Density of states near the Fermi level and mean nearest-neighbour distance of crystals that contain palladium: calculated values

Calculated values of the density of states near the Fermi level and mean nearest-neighbour distance are reported here for 15 crystals that contain palladium. All calculations were carried out in SIESTA at the PBE level.

| crystal | DOS within 0.2 eV of the Fermi level (states/eV per atom) | mean nearest-neighbour distance (Å) |
|---|---|---|
| AlPd (P2_13) | 0.25 | 2.5823 |
| LiPd (WC type) | 0.30 | 2.6329 |
| NiPd2PtSi4 (Pm) | 0.30 | 2.4059 |
| NiPdPt2Ge4 (Pm) | 0.31 | 2.4887 |
| Ni3PdGe4 (Pm) | 0.34 | 2.4102 |
| Ag3Pd3Sn2 (Pmm2) | 0.40 | 2.8653 |
| La2NiPdSi4 (Amm2) | 0.42 | 2.5775 |
| Ni2PdPtSi2 (P3m1) | 0.45 | 2.3528 |
| Cu2PdSn (P-6m2) | 0.46 | 2.5144 |
| AuPdSn (I4/mmm) | 0.46 | 2.8091 |
| HfFePdSi2 (I-4m2) | 0.54 | 2.4475 |
| CaPdSO (Pmmm) | 0.64 | 2.3120 |
| PdF2 (rutile) | 0.81 | 2.1141 |
| LiY3Cd2Pd2 (R-3m) | 0.88 | 2.8956 |
| PdPt4 (R-3m) | 1.90 | 2.7904 |

For PdPt4 a density of states near the Fermi level of 1.90 states/eV per atom was obtained, the highest in the set, and for AlPd one of 0.25 states/eV per atom, the lowest. In this set, the mean nearest-neighbour distance and the density of states near the Fermi level appear to be unrelated. The mean nearest-neighbour distance is nearly the same for AuPdSn (2.8091 Å) and PdPt4 (2.7904 Å), but the density of states near the Fermi level differs clearly: 0.46 states/eV per atom against 1.90 states/eV per atom.